### Crystals that contain indium and their volume per atom, shear modulus, formation energy and bulk modulus

MACE 0.3.16 was used with MACE-MPA-0+D3(BJ) for all entries. The table holds volume per atom, shear modulus, formation energy and bulk modulus. It covers 10 crystals that contain indium.

| crystal | structure | volume per atom (Å³) | shear modulus (GPa) | formation energy (eV/atom) | bulk modulus (GPa) |
|---|---|---|---|---|---|
| YIn4N5 | Immm | 13.11 | 91.90 | -0.2794 | 171.37 |
| GaIn2Se2S | Cm | 27.54 | 18.27 | -0.5456 | 30.32 |
| Al3InB2As4P2 | C2 | 19.70 | 35.06 | -0.0940 | 84.55 |
| Ga3InCd2O8 | R-3m | 12.23 | 49.09 | -1.7992 | 146.66 |
| In2SeS | R3m | 28.72 | 15.44 | -0.5456 | 26.78 |
| HfIn2GeO7 | Cm | 14.33 | 38.25 | -2.2811 | 109.04 |
| Al2In2Bi3P | Pmm2 | 31.11 | 14.06 | 0.0347 | 49.28 |
| InGeTe3 | R-3 | 30.43 | 14.15 | -0.1708 | 29.07 |
| YAl2Ga2InN6 | P1 | 12.53 | 72.22 | -0.9966 | 157.01 |
| GaIn3Cd2O8 | R-3m | 13.52 | 44.81 | -1.7002 | 135.81 |

There is an inverse trend here. Where the volume per atom is larger, the shear modulus is mostly lower. Not every pair fits. YIn4N5 has the larger volume per atom, 13.11 Å³ compared with 12.23 Å³ for Ga3InCd2O8. Its shear modulus, 91.90 GPa, is higher than the 49.09 GPa of Ga3InCd2O8.